This brief records the surface energy and density of states near the Fermi level calculated for 16 films with (110) faces. All values came from r2SCAN calculations run in VASP.

```json
[
  {"crystal": "V8Au(110)", "crystal structure": "I4/mmm", "film": "6.3 Å", "surface energy (J/m²)": 3.2, "DOS within 0.2 eV of the Fermi level (states/eV per atom)": 1.54},
  {"crystal": "Ta5RuW4(110)", "crystal structure": "P4/mmm", "film": "4.5 Å", "surface energy (J/m²)": 3.0, "DOS within 0.2 eV of the Fermi level (states/eV per atom)": 1.22},
  {"crystal": "Ta3WMo2(110)", "crystal structure": "P4/mmm", "film": "6.8 Å", "surface energy (J/m²)": 3.0, "DOS within 0.2 eV of the Fermi level (states/eV per atom)": 1.00},
  {"crystal": "TiNbCu2(110)", "crystal structure": "P4mm", "film": "8.8 Å", "surface energy (J/m²)": 2.1, "DOS within 0.2 eV of the Fermi level (states/eV per atom)": 0.83},
  {"crystal": "IrO2(110)", "crystal structure": "Pa-3", "film": "8.6 Å", "surface energy (J/m²)": 2.3, "DOS within 0.2 eV of the Fermi level (states/eV per atom)": 0.65},
  {"crystal": "Al4GaCo5(110)", "crystal structure": "P4/mmm", "film": "8.0 Å", "surface energy (J/m²)": 2.3, "DOS within 0.2 eV of the Fermi level (states/eV per atom)": 0.61},
  {"crystal": "TiVCN(110)", "crystal structure": "P4/mmm", "film": "10.4 Å", "surface energy (J/m²)": 1.5, "DOS within 0.2 eV of the Fermi level (states/eV per atom)": 0.58},
  {"crystal": "NbO(110)", "crystal structure": "Pm-3m", "film": "9.9 Å", "surface energy (J/m²)": 2.7, "DOS within 0.2 eV of the Fermi level (states/eV per atom)": 0.56},
  {"crystal": "ZrTi2CN2(110)", "crystal structure": "I4/mmm", "film": "4.4 Å", "surface energy (J/m²)": 1.5, "DOS within 0.2 eV of the Fermi level (states/eV per atom)": 0.49},
  {"crystal": "NiH(110)", "crystal structure": "rock salt", "film": "11.7 Å", "surface energy (J/m²)": 1.8, "DOS within 0.2 eV of the Fermi level (states/eV per atom)": 0.49},
  {"crystal": "MgGaIn2(110)", "crystal structure": "I-4m2", "film": "8.8 Å", "surface energy (J/m²)": 0.6, "DOS within 0.2 eV of the Fermi level (states/eV per atom)": 0.43},
  {"crystal": "TiTaNb2C4(110)", "crystal structure": "P4mm", "film": "4.4 Å", "surface energy (J/m²)": 1.8, "DOS within 0.2 eV of the Fermi level (states/eV per atom)": 0.36},
  {"crystal": "ZrTiCN(110)", "crystal structure": "P4/mmm", "film": "9.0 Å", "surface energy (J/m²)": 1.3, "DOS within 0.2 eV of the Fermi level (states/eV per atom)": 0.26},
  {"crystal": "Al3Cu2Ag(110)", "crystal structure": "P2/m", "film": "7.1 Å", "surface energy (J/m²)": 0.8, "DOS within 0.2 eV of the Fermi level (states/eV per atom)": 0.25},
  {"crystal": "Sc5As4Se(110)", "crystal structure": "I4/m", "film": "12.1 Å", "surface energy (J/m²)": 1.2, "DOS within 0.2 eV of the Fermi level (states/eV per atom)": 0.22},
  {"crystal": "ZrHf2CN2(110)", "crystal structure": "I4mm", "film": "6.8 Å", "surface energy (J/m²)": 1.7, "DOS within 0.2 eV of the Fermi level (states/eV per atom)": 0.22}
]
```

The surface energy mostly rose with the density of states near the Fermi level across the table. MgGaIn2(110) and ZrHf2CN2(110) went against this tendency. MgGaIn2(110) had the higher density of states near the Fermi level (0.43 states/eV per atom against 0.22 states/eV per atom), yet its surface energy (0.6 J/m²) was lower than that of ZrHf2CN2(110) (1.7 J/m²).

For the 3 entries that contain tantalum, the mean surface energy came to 2.6 J/m². For the others it came to 1.8 J/m². Across the table, the surface energy ranged from 0.6 J/m² for MgGaIn2(110) to 3.2 J/m² for V8Au(110).